Calculated density of states near the Fermi level and work function of films with (100) faces

Below are density of states near the Fermi level and work function for 8 films with (100) faces, as obtained from calculations with PBE in SIESTA 5.4.2. The geometries were taken from a previous relaxation with PBEsol.

```
crystal         crystal structure                    film  DOS within 0.2 eV of the Fermi level (states/eV per atom)  work function (eV)
ZrTi3B2C2(100)                  –  9 Å, Zr at the surface                                                        0.4               2.331
Hf2SiC(100)                Pmn2_1                   8.0 Å                                                        0.5               3.731
Hf5NbN6(100)                 C2/m                   4.7 Å                                                        0.6               3.237
WMo3N2(100)                  Imm2                   8.4 Å                                                        0.6               3.693
CoNiB2(100)                P2_1/m                   7.4 Å                                                        0.7               4.970
HfCoNiSi2(100)              I-4m2                   7.4 Å                                                        0.7               4.184
FeCo2WP2(100)              Pmn2_1                   3.6 Å                                                        1.0               4.506
V2CoRhGe2(100)             Pmn2_1                   5.6 Å                                                        1.0               4.336
```

Work function and density of states near the Fermi level tend to move together here. Crystals with a larger work function mostly show a higher density of states near the Fermi level. CoNiB2(100) and V2CoRhGe2(100) do not follow this tendency. CoNiB2(100) has the larger work function (4.970 eV against 4.336 eV), but its density of states near the Fermi level is lower (0.7 states/eV per atom against 1.0 states/eV per atom). The 4 crystals that contain cobalt have a mean density of states near the Fermi level of 0.8 states/eV per atom. For the others the mean is 0.5 states/eV per atom.